# Table of crystals of space group P-43m that contain arsenic with their lattice parameter a, minimum optical phonon frequency, formation energy and elastic constant C12

The table lists the lattice parameter a, minimum optical phonon frequency, formation energy and elastic constant C12 of 10 crystals of space group P-43m that contain arsenic, calculated with MACE-MPA-0 in MACE 0.3.16.

```
crystal     a (Å)  min. optical phonon at Γ (cm⁻¹)  formation energy (eV/atom)  C12 (GPa)
Al4As3P     5.658                            104.7                      −0.518       72.1
Al4SbAs3    5.827                             87.0                      −0.380       58.3
Mg4Cu4AsP3  5.854                             85.0                      −0.335       63.5
Al4Sb3As    6.081                             70.6                      −0.224       43.5
Mg3Ni3As4   5.731                             70.4                      −0.281       70.6
Mg3Cu3As4   5.875                             52.3                      −0.178       53.8
Y2Mg3As4    6.426                             48.8                      −0.700       38.1
In4SbAs3    6.306                             47.8                      −0.200       40.5
Mg3Pd3As4   5.995                             14.6                      −0.317       68.6
Nb2Cd3As4   6.062                            −30.9                      −0.001       47.3
```

- As a rule, the lattice parameter a is smaller where the elastic constant C12 is higher.
- Compare Mg3Pd3As4 with Al4SbAs3: the elastic constant C12 is 68.6 GPa for Mg3Pd3As4 and 58.3 GPa for Al4SbAs3, while the lattice parameter a is 5.995 Å and 5.827 Å. So the crystal with the higher elastic constant C12 here has the larger lattice parameter a.
- The lowest elastic constant C12 belongs to Y2Mg3As4 (38.1 GPa), the highest elastic constant C12 to Al4As3P (72.1 GPa).
- If we average over the 3 crystals that contain antimony, we obtain an elastic constant C12 of 47.4 GPa. The remaining crystals give 59.1 GPa.

The table lists imaginary frequencies as negative numbers. Any such value shows that the structure, as given, is not stable.